# Table: maximum atomic spin moment and gap between filled and empty levels of point defects in crystals that contain oxygen

We calculated maximum atomic spin moment and gap between filled and empty levels for 12 point defects in crystals that contain oxygen. The method was HSE06 and the program was the unnamed code. The results are collected in the table below. A different method, PBEsol, was used to relax the structures first.

<table>
<tr><th>crystal</th><th>crystal structure</th><th>defect</th><th>max. spin moment of an atom (μB)</th><th>gap between filled and empty levels (eV)</th></tr>
<tr><td>LiAlO2</td><td>P4_12_12</td><td>Co-doped, cell of 32 atoms</td><td>2.9</td><td>3.6</td></tr>
<tr><td>MgCoGeO4</td><td>Imma</td><td>O vacancy (next to 1 Co, 1 Ge and 2 Mg), cell of 27 atoms</td><td>2.5</td><td>2.3</td></tr>
<tr><td>LaAlO3</td><td>R-3c</td><td>Nb-doped, cell of 40 atoms</td><td>1.3</td><td>2.2</td></tr>
<tr><td>AlPO4</td><td>I-4</td><td>P vacancy, −1.5% biaxial strain in the (001) plane, cell of 47 atoms</td><td>1.1</td><td>3.0</td></tr>
<tr><td>ZrHf3O8</td><td>Pmm2</td><td>Hf vacancy (site 1 of 2), cell of 23 atoms</td><td>0.7</td><td>0.9</td></tr>
<tr><td>ZnCdO2</td><td>Pmn2_1</td><td>Zn vacancy, cell of 31 atoms</td><td>0.5</td><td>0.1</td></tr>
<tr><td>Li2TaNbO6</td><td>R3</td><td>Mo-doped, cell of 40 atoms</td><td>0.5</td><td>0.0</td></tr>
<tr><td>HfSiO4</td><td>I4_1/amd</td><td>Au-doped, cell of 48 atoms</td><td>0.4</td><td>0.9</td></tr>
<tr><td>TiSiO4</td><td>C2</td><td>Nb-doped, cell of 36 atoms</td><td>0.3</td><td>1.3</td></tr>
<tr><td>NbAlO4</td><td>Pnc2</td><td>Si-doped, cell of 24 atoms</td><td>0.2</td><td>0.0</td></tr>
<tr><td>MgZnSn2O6</td><td>R3</td><td>Bi-doped, cell of 40 atoms</td><td>0.2</td><td>0.8</td></tr>
<tr><td>WMoO6</td><td>P4mm</td><td>Ta-doped, cell of 32 atoms</td><td>0.1</td><td>0.0</td></tr>
</table>

Compare the columns for maximum atomic spin moment and gap between filled and empty levels. Where the maximum atomic spin moment is larger, the gap between filled and empty levels is mostly larger too. The tendency does not hold everywhere. Take Mo-doped Li2TaNbO6 and Bi-doped MgZnSn2O6. The maximum atomic spin moment of Mo-doped Li2TaNbO6 is 0.5 μB and that of Bi-doped MgZnSn2O6 is 0.2 μB, so Mo-doped Li2TaNbO6 has the larger maximum atomic spin moment. Even so, the gap between filled and empty levels of Mo-doped Li2TaNbO6 is smaller than that of Bi-doped MgZnSn2O6, 0.0 eV compared with 0.8 eV. A further exception comes from the Zn vacancy in ZnCdO2 and Nb-doped TiSiO4. Here the Zn vacancy in ZnCdO2 has a larger maximum atomic spin moment of 0.5 μB, while Nb-doped TiSiO4 has 0.3 μB. Even so, the gap between filled and empty levels of the Zn vacancy in ZnCdO2 is smaller: 0.1 eV against 1.3 eV. The 4 crystals that contain aluminium have a mean gap between filled and empty levels of 2.2 eV. For the rest, the mean is 0.8 eV.